## Computed mean nearest-neighbour distance, density of states near the Fermi level and formation energy of selected crystals that contain zirconium

Calculations with r2SCAN in VASP provided the mean nearest-neighbour distance, density of states near the Fermi level and formation energy of the 11 crystals that contain zirconium in the table. The mean atomic mass is not a calculated result but follows directly from the chemical formula.

```
crystal      structure  mean nearest-neighbour distance (Å)  DOS within 0.2 eV of the Fermi level (states/eV per atom)  mean atomic mass (u)  formation energy (eV/atom)
Zr2Hf2O         P4/mmm                                 2.43                                                      0.650                111.09                     -1.1779
Zr3Pd5          P4/mmm                                 2.80                                                      0.483                100.72                     -0.7778
Ba3Zr3In2C2      P-4m2                                 2.65                                                      0.496                 93.93                      0.0014
ZrHf4N5           Immm                                 2.24                                                      0.279                 87.52                     -1.9908
Zr2TiTaN2         Amm2                                 2.15                                                      0.418                 73.21                     -1.3034
Zr3Hf2C5          R-3m                                 2.33                                                      0.127                 69.07                     -1.1134
ZrHfSnS6          P3m1                                 2.65                                                      0.367                 64.53                     -1.0065
ZrHfNb2N4         Pmm2                                 2.23                                                      0.416                 63.94                     -1.6161
ZrNbC2          P4/mmm                                 2.29                                                      0.298                 52.04                     -0.8782
ZrSi3Ge2C2        Cmm2                                 2.06                                                      0.192                 43.10                      0.1282
ZrH2            I4/mmm                                 2.08                                                      0.195                 31.08                     -0.6407
```

Crystals with a higher mean atomic mass tend to have a larger mean nearest-neighbour distance, although not without exception. One deviation concerns ZrHf4N5 and ZrHfSnS6: with 87.52 u against 64.53 u, ZrHf4N5 has the higher mean atomic mass, yet its mean nearest-neighbour distance, 2.24 Å, is smaller than the 2.65 Å of ZrHfSnS6. The mean nearest-neighbour distance ranges from 2.06 Å for ZrSi3Ge2C2 to 2.80 Å for Zr3Pd5.